Listed here are 10 copper-doped crystals with their change in volume per atom, density of states near the Fermi level and distance to the site's neighbours. I obtained every value from PBEsol calculations run in the unnamed plane-wave code.

```
crystal,crystal structure,defect,change in volume (%),DOS within 0.4 eV of the Fermi level (states/eV per atom),mean distance to neighbours (Å)
In2Ag,I4/mcm,"Cu-doped, cell of 24 atoms",-1.474,0.37,2.83
SrGa2NiPt,P4/nmm,"Cu-doped, cell of 30 atoms",0.486,0.51,2.44
CrMo3N4,P-6m2,"Cu-doped, cell of 32 atoms",1.079,0.48,2.13
Ru,fcc,"Cu-doped, cell of 27 atoms",-0.341,0.99,2.69
Mn2CoIrGe2,P-6m2,"Cu-doped, cell of 36 atoms",-0.837,0.72,2.59
Cr3Si,Pm-3n,"Cu-doped, cell of 32 atoms",0.404,0.73,2.61
V3Co,Pm-3n,"Cu-doped, cell of 32 atoms",0.487,1.10,2.60
In2Ag9Sn,P2/m,"Cu-doped, cell of 24 atoms",-1.232,0.30,2.89
Co3Rh,Cu3Au type,"Cu-doped, cell of 32 atoms",-0.725,1.33,2.49
NaAg2,P6/mmm,"Cu-doped, cell of 27 atoms",-1.280,0.27,2.93
```

I find the largest value of distance to the site's neighbours for Cu-doped NaAg2, 2.93 Å, and the smallest for Cu-doped CrMo3N4, 2.13 Å. On the whole, the change in volume per atom falls as the distance to the site's neighbours rises, though not for every pair. Cu-doped Ru and Cu-doped Mn2CoIrGe2 go against this: Cu-doped Ru has the larger distance to the site's neighbours of the two (2.69 Å against 2.59 Å), yet its change in volume per atom is larger (-0.341 % against -0.837 %). Cu-doped Mn2CoIrGe2 and Cu-doped Cr3Si have nearly the same distance to the site's neighbours (2.59 Å and 2.61 Å) but clearly different change in volume per atom (-0.837 % and 0.404 %). Taking only the 3 crystals that contain silver, the mean distance to the site's neighbours is 2.88 Å, compared with 2.51 Å for all other entries.